## Lattice parameter a and density of states near the Fermi level of crystals of space group I4/m that contain nitrogen: calculated values

For 7 crystals of space group I4/m that contain nitrogen, the lattice parameter a and density of states near the Fermi level were calculated with PBEsol using Quantum ESPRESSO, and the values are given below.

| crystal | a (Å) | DOS within 0.2 eV of the Fermi level (states/eV per atom) |
|---|---|---|
| Ta4N5 | 6.817 | 0.170 |
| Nb4N5 | 6.821 | 0.206 |
| Hf5CN4 | 7.154 | 0.263 |
| Sb4N5 | 7.627 | 0.266 |
| Zr5CN4 | 7.245 | 0.293 |
| Zr4HfN5 | 7.183 | 0.317 |
| Ti5CN4 | 6.682 | 0.382 |

No clear relation between the lattice parameter a and the density of states near the Fermi level is seen in this table. Of all entries, Sb4N5 has the largest lattice parameter a, at 7.627 Å, while Ti5CN4 has the smallest, at 6.682 Å. When one element is replaced by heavier members of its group, the lattice parameter a varies without a consistent direction: Ti5CN4 6.682 Å, Zr5CN4 7.245 Å, Hf5CN4 7.154 Å.